**Crystals of space group P-3m1: formation energy and volume per atom**

Calculations with optB88-vdW in VASP gave the formation energy and volume per atom of 13 crystals of space group P-3m1, which are listed here. Unlike the other columns, the mean atomic mass follows directly from the formula.

| crystal | formation energy (eV/atom) | volume per atom (Å³) | mean atomic mass (u) |
|---|---|---|---|
| MgBe2P2 | -0.5760 | 14.4 | 20.9 |
| CaAl2Si2 | -0.3802 | 21.1 | 30.0 |
| CdPb2SeS2 | -0.6377 | 25.6 | 111.7 |
| Ba2AgAuBi2 | -0.7877 | 33.1 | 166.2 |
| Be2PbP2 | -0.1985 | 17.3 | 57.4 |
| CaAl2Ge2 | -0.4906 | 21.7 | 47.9 |
| HgPt2Te3 | -0.3283 | 25.7 | 162.3 |
| LiAg2 | -0.1375 | 16.7 | 74.2 |
| ZnPtGe2 | -0.1829 | 18.8 | 101.4 |
| Sn3SeS2 | -0.5678 | 25.9 | 83.2 |
| CaBe2P2 | -0.8610 | 16.0 | 24.0 |
| Pb3SeS2 | -0.6907 | 27.7 | 127.4 |
| Be2HgP2 | -0.0367 | 16.1 | 56.1 |

- The largest volume per atom in the table belongs to Ba2AgAuBi2, at 33.1 Å³. The smallest volume per atom belongs to MgBe2P2, at 14.4 Å³.
- In most cases, a higher mean atomic mass goes with a larger volume per atom.
- LiAg2 and CaAl2Si2 run against this tendency: LiAg2 has the higher mean atomic mass (74.2 u against 30.0 u), yet its volume per atom is smaller (16.7 Å³ against 21.1 Å³).
- One more deviation occurs between CdPb2SeS2 and Sn3SeS2. Despite the higher mean atomic mass of CdPb2SeS2 (111.7 u, compared with 83.2 u for Sn3SeS2), its volume per atom is smaller: 25.6 Å³ against 25.9 Å³.
- Averaged over the 4 crystals that contain beryllium, the volume per atom is 16.0 Å³, against 24.0 Å³ for the rest.